Minimum direct gap, lattice parameter a and density for a set of crystals of space group P2 that contain oxygen

The table lists 9 crystals of space group P2 that contain oxygen together with their minimum direct gap, lattice parameter a and density, calculated with PBEsol in VASP 6.6.1.

| crystal | minimum direct gap (eV) | a (Å) | density (g/cm³) |
|---|---|---|---|
| TaNbAl2O8 | 3.58 | 4.534 | 6.28 |
| TiSn3O8 | 2.46 | 4.705 | 6.39 |
| HfSn3O8 | 2.31 | 4.808 | 7.64 |
| LuScTaNbO8 | 3.70 | 4.911 | 7.20 |
| NaInW2O8 | 3.03 | 4.951 | 7.19 |
| LaScTaNbO8 | 3.64 | 5.092 | 6.44 |
| AuW2SbO8 | 1.43 | 5.106 | 8.49 |
| HfSiGeO6 | 4.57 | 5.328 | 3.84 |
| Hf2WGeO8 | 0.81 | 5.639 | 7.51 |

The minimum direct gap ranges from 0.81 eV for Hf2WGeO8 to 4.57 eV for HfSiGeO6. The minimum direct gap and the density tend to move in opposite directions across the table. The tendency does not hold for LuScTaNbO8 and TiSn3O8. With a minimum direct gap of 3.70 eV, LuScTaNbO8 exceeds TiSn3O8 (2.46 eV), but the density of LuScTaNbO8, 7.20 g/cm³, is higher than that of TiSn3O8, 6.39 g/cm³. Of the crystals listed, 3 contain tungsten. Their mean minimum direct gap is 1.76 eV, while that of the others is 3.38 eV.